For 8 crystals that contain aluminium, the table lists density and volume per atom. These are calculated values, obtained with PET-OMat-S in UPET. The mean atomic masses come straight from the chemical formulae rather than from the calculations.

| crystal | structure | density (g/cm³) | mean atomic mass (u) | volume per atom (Å³) |
|---|---|---|---|---|
| CaAlCuAs2 | Pmmm | 3.57 | 56.09 | 26.111 |
| AlSbAsP | Pmn2_1 | 4.07 | 63.66 | 25.986 |
| Al2In2As3P | Fmm2 | 4.38 | 67.42 | 25.571 |
| YScAlGaN4 | Pm | 4.39 | 35.82 | 13.553 |
| CeAl3 | Cu3Au type | 4.48 | 55.27 | 20.494 |
| Al2Ga2Sb3As | C2 | 4.63 | 79.20 | 28.422 |
| Al2In3N5 | I-4m2 | 5.68 | 46.85 | 13.683 |
| LaAlInAu3 | P2/m | 11.20 | 145.27 | 21.533 |

Broadly, the higher the mean atomic mass, the larger the volume per atom, though the rule is not strict. LaAlInAu3 has a higher mean atomic mass than CaAlCuAs2 (145.27 u against 56.09 u), but its volume per atom, 21.533 Å³, is smaller than that of CaAlCuAs2, 26.111 Å³. The volume per atom ranges from 13.553 Å³ for YScAlGaN4 up to 28.422 Å³ for Al2Ga2Sb3As.